### Crystals of space group I4/mmm: calculated volume per atom and density

The table lists the volume per atom and density of 12 crystals of space group I4/mmm, calculated with LDA in VASP. Mean atomic masses are obtained from the formula and are not results of the calculations.

```
crystal   volume per atom (Å³)  mean atomic mass (u)  density (g/cm³)
PbC2                      17.6                 77.07             7.25
LaPd2                     21.8                117.25             8.93
Na3Hg                     25.2                 67.39             4.44
BaO2                      15.8                 56.44             5.92
SrCu2As2                  17.9                 72.91             6.75
ScAl3                     17.0                 31.48             3.08
Hf                        20.7                178.49            14.30
Sb                        26.1                121.76             7.75
BaAg2As2                  22.0                100.58             7.59
SrMg3                     26.1                 40.13             2.55
MnAu2                     15.5                149.63            16.05
Pd                        14.2                106.42            12.47
```

The highest density in the set belongs to MnAu2, at 16.05 g/cm³, while SrMg3 has the lowest density, at 2.55 g/cm³. A higher mean atomic mass is, in most cases, accompanied by a higher density. Compared with Pd, Sb has a higher mean atomic mass (121.76 u against 106.42 u) but a lower density (7.75 g/cm³ against 12.47 g/cm³), contrary to the trend. Although the atoms of Sb are heavier on average, its volume per atom of 26.1 Å³, compared with 14.2 Å³ for Pd, gives it the lower density.